Calculated density, density of states near the Fermi level and volume per atom for crystals of space group P3m1 that contain nitrogen

Using VASP, the density, density of states near the Fermi level and volume per atom of the 9 crystals of space group P3m1 that contain nitrogen collected in this table were computed with r2SCAN. No calculation is involved in the mean atomic mass, which follows from the composition given by the formula.

| crystal | density (g/cm³) | DOS within 0.2 eV of the Fermi level (states/eV per atom) | volume per atom (Å³) | mean atomic mass (u) |
|---|---|---|---|---|
| Zr3HfCN3 | 8.620 | 0.26 | 12.2 | 63 |
| NbVN2 | 5.952 | 0.48 | 12.0 | 43 |
| Ga2AsN | 5.665 | 0.10 | 16.7 | 57 |
| HfWN2 | 12.345 | 0.23 | 13.1 | 98 |
| Nb2CN | 6.338 | 0.65 | 13.9 | 53 |
| AlIn2SbN2 | 5.877 | 0.19 | 19.1 | 68 |
| HfNbAlN3 | 9.124 | 0.17 | 10.3 | 57 |
| Ga4SbN3 | 5.909 | 0.12 | 15.5 | 55 |
| TiMoCN | 6.843 | 0.84 | 10.3 | 42 |

Crystals with a larger volume per atom tend to have a lower density. Compared with TiMoCN, HfWN2 has a larger volume per atom (13.1 Å³ vs. 10.3 Å³) and still a higher density (12.345 g/cm³ vs. 6.843 g/cm³), contrary to the trend. For HfWN2 the volume per atom is larger than for TiMoCN, yet the density is higher. This follows from the mean atomic masses, 98 u for HfWN2 and 42 u for TiMoCN: the heavier atoms of HfWN2 outweigh the extra room they take up. On average, crystals that contain hafnium (3 of them) show a density of 10.030 g/cm³, and the others one of 6.097 g/cm³. At the upper end of the range of density lies HfWN2 with 12.345 g/cm³, and at the lower end Ga2AsN with 5.665 g/cm³.